## Crystals of space group C2/m, calculated volume per atom and bulk modulus

Calculated values of volume per atom and bulk modulus are given below for 10 crystals of space group C2/m. All calculations used PET-MAD-S 1.6 and were run in UPET.

| crystal | volume per atom (Å³) | bulk modulus (GPa) |
|---|---|---|
| BaW2S6 | 25.40 | 53.8 |
| YSc2GaN4 | 11.79 | 185.8 |
| Ta2Nb4N3 | 13.44 | 224.0 |
| Cu3AuSn4 | 19.76 | 83.9 |
| Ti4MoN5 | 9.60 | 274.6 |
| Ti3Mo5 | 15.86 | 165.1 |
| Si3Sn | 23.35 | 72.5 |
| NbVGa6 | 15.03 | 115.6 |
| Au3PdSn2 | 20.44 | 86.6 |
| Pb5SeS4 | 27.30 | 54.5 |

A larger volume per atom tends to go with a lower bulk modulus, although not in every case. This does not hold for every pair. Ta2Nb4N3 has the larger volume per atom (13.44 Å³ against 11.79 Å³ for YSc2GaN4), yet its bulk modulus is higher: 224.0 GPa against 185.8 GPa. At the top of the range for bulk modulus is Ti4MoN5, with 274.6 GPa. At the bottom is BaW2S6, with 53.8 GPa. Splitting the table, the 3 crystals that contain nitrogen give a mean bulk modulus of 228.1 GPa and the others 90.3 GPa.